Calculations with PBEsol, carried out in Quantum ESPRESSO, provide the density, mean nearest-neighbour distance and longitudinal speed of sound of the 13 crystals of space group R-3c listed in the table below.

\begin{tabular}{lrrr}
\hline
crystal & density (g/cm³) & mean nearest-neighbour distance (Å) & longitudinal speed of sound (km/s) \\
\hline
AlH3 & 1.6 & 1.72 & 8.0 \\
MgSiO3 & 3.2 & 1.69 & 7.6 \\
Ga2O3 & 6.4 & 1.93 & 7.4 \\
AlInO3 & 6.3 & 1.94 & 6.9 \\
CaSiO3 & 2.8 & 1.73 & 6.6 \\
LaAlO3 & 6.6 & 2.02 & 6.3 \\
LiNO3 & 2.4 & 1.43 & 5.8 \\
CaGeO3 & 3.8 & 1.83 & 5.6 \\
AlCl3 & 2.8 & 2.34 & 5.6 \\
La2O3 & 6.3 & 2.39 & 5.1 \\
ScBSe3 & 4.5 & 2.09 & 4.8 \\
Ca4PdSe6 & 4.7 & 2.70 & 3.4 \\
InF3 & 4.7 & 2.07 & 3.1 \\
\hline
\end{tabular}

- The longitudinal speed of sound and the mean nearest-neighbour distance tend to move in opposite directions: crystals with a higher longitudinal speed of sound mostly show a smaller mean nearest-neighbour distance.
- Ga2O3 departs from this tendency: its longitudinal speed of sound is higher than that of LiNO3 (7.4 km/s against 5.8 km/s), yet its mean nearest-neighbour distance is larger (1.93 Å against 1.43 Å).
- The same irregularity appears for La2O3 relative to InF3. Here La2O3 has the higher longitudinal speed of sound of the two, with 5.1 km/s against 3.1 km/s, and yet its mean nearest-neighbour distance is larger, amounting to 2.39 Å as against 2.07 Å for InF3.
- Among the 8 crystals that contain oxygen, the longitudinal speed of sound averages 6.4 km/s, whereas the remaining crystals average 5.0 km/s.
- The highest longitudinal speed of sound in the table belongs to AlH3, at 8.0 km/s, while the lowest is that of InF3, at 3.1 km/s.